Table of sheets that contain arsenic with mean nearest-neighbour distance and band gap

The table lists mean nearest-neighbour distance and band gap for 14 sheets that contain arsenic. I calculated all values with PBE+D3(BJ) in VASP.

```
crystal	form	mean nearest-neighbour distance (Å)	band gap (eV)
Zn2AsBr	turned 180°, Br over As	2.447	0.000
Cd2AsI	2 layers	2.688	0.000
TaPtAs2Br2	single layer	2.592	0.000
NbAsS4	2 layers	2.392	0.000
RhAsI	2 layers	2.550	0.000
SiPbAs2	single layer	2.459	0.210
AgBiAsCl	single layer	2.676	0.411
NaBiAsBr	single layer	2.727	0.425
Ti2AsPCl2	2 layers	2.451	0.519
SbAsTe2Se	2 layers	2.882	0.533
As2Se2S	2 layers	2.451	0.856
LuInAsCl	single layer	2.795	1.673
SbAsI6	2 layers	2.892	1.969
BiAsN2F2	2 layers	1.832	2.281
```

The band gap and the mean nearest-neighbour distance show no clear connection here.